Lattice parameter a and density, calculated with MACE-MPA-0 in MACE 0.3.16, for 17 crystals of the Cu3Au type that contain gold. Values are below. Mean atomic mass here is a formula value, not an output of the runs.

| crystal | a (Å) | density (g/cm³) | mean atomic mass (u) |
|---|---|---|---|
| Au3Pt | 4.115 | 18.7 | 196.50 |
| NiAu3 | 4.029 | 16.5 | 162.40 |
| CoAu3 | 4.045 | 16.3 | 162.46 |
| CuAu3 | 4.059 | 16.3 | 163.61 |
| AgAu3 | 4.162 | 16.1 | 174.69 |
| CdAu3 | 4.209 | 15.7 | 175.83 |
| InAu3 | 4.232 | 15.5 | 176.43 |
| LiAu3 | 4.077 | 14.6 | 149.46 |
| AuRh3 | 3.915 | 14.0 | 126.43 |
| AuPd3 | 4.005 | 13.3 | 129.06 |
| Co3Au | 3.702 | 12.2 | 93.44 |
| Ni3Au | 3.701 | 12.2 | 93.26 |
| Ag3Au | 4.157 | 12.0 | 130.15 |
| Cu3Au | 3.789 | 11.8 | 96.90 |
| Fe3Au | 3.782 | 11.2 | 91.13 |
| AuSn3 | 4.643 | 9.2 | 138.28 |
| Ti3Au | 4.068 | 8.4 | 85.14 |

Trend: larger lattice parameter a, higher mean atomic mass. It holds for most rows, not all. Compare AuSn3 and Au3Pt. AuSn3 has the larger lattice parameter a, 4.643 Å against 4.115 Å. But its mean atomic mass is lower, 138.28 u against 196.50 u.